With PBEsol in VASP 6.6.1, the static permittivity and volume per atom were calculated for 9 crystals that contain oxygen. The results are listed in the table.

```
crystal,structure,static relative permittivity,volume per atom (Å³)
Sr2ZrGeO6,Fm-3m,31.77,12.393
YGaO3,R3c,18.18,11.233
LiNbO3,C2/m,17.86,11.897
AlIn3O6,R3,12.92,11.567
NbPO5,P4/nmm,11.91,12.046
Ga2O3,P3_121,10.73,13.299
Lu2Si2O7,C2/m,8.94,12.314
Na4SeSO8,F222,6.24,13.364
RbClO4,P4_2/nmc,5.37,17.432
```

A tendency is seen between static permittivity and volume per atom. Where the static permittivity is higher, the volume per atom is mostly smaller. Against this tendency, the volume per atom of Sr2ZrGeO6 (12.393 Å³) is larger than that of AlIn3O6 (11.567 Å³), although Sr2ZrGeO6 has a higher static permittivity (31.77 against 12.92). At the top of the range in volume per atom stands RbClO4, with 17.432 Å³. At the bottom stands YGaO3, with 11.233 Å³.